The table below lists the maximum gap near the Fermi level and maximum atomic spin moment of 8 point defects in crystals that contain sulfur. All values were calculated with PBE+D3(BJ) in VASP. The geometries used here come from an earlier relaxation with PBEsol.

```
crystal   crystal structure                                             defect  max. gap near the Fermi level (eV)  max. spin moment of an atom (μB)
ZnS                  P6_3mc         Zn vacancy (site 3 of 3), cell of 35 atoms                                 2.0                               0.0
Bi2S3                     –                                     4.76% P, sheet                                 0.9                               0.1
Al2H2SO3                  –  Al vacancy (4-fold site), sheet, cell of 31 atoms                                 2.6                               0.2
BaS                  I4/mmm    6.25% Sb, +1% biaxial strain in the (001) plane                                 1.1                               0.3
CaSO4                Pmn2_1                       Ca vacancy, cell of 23 atoms                                 6.0                               0.3
LiCSN                P6_3mc                                              25% O                                 1.5                               0.3
CsHSO4               P2_1/c                          N-doped, cell of 28 atoms                                 4.4                               0.5
CdSO4                Pmn2_1                 S-on-Cd antisite, cell of 24 atoms                                 1.1                               1.0
```

The maximum atomic spin moment ranges from 0.0 μB for the Zn vacancy in ZnS to 1.0 μB for the S-on-Cd antisite in CdSO4. The maximum atomic spin moment and the maximum gap near the Fermi level appear to vary independently of each other within this set. Averaged over the 4 crystals that contain oxygen, the maximum atomic spin moment is 0.5 μB. The remaining crystals average 0.2 μB.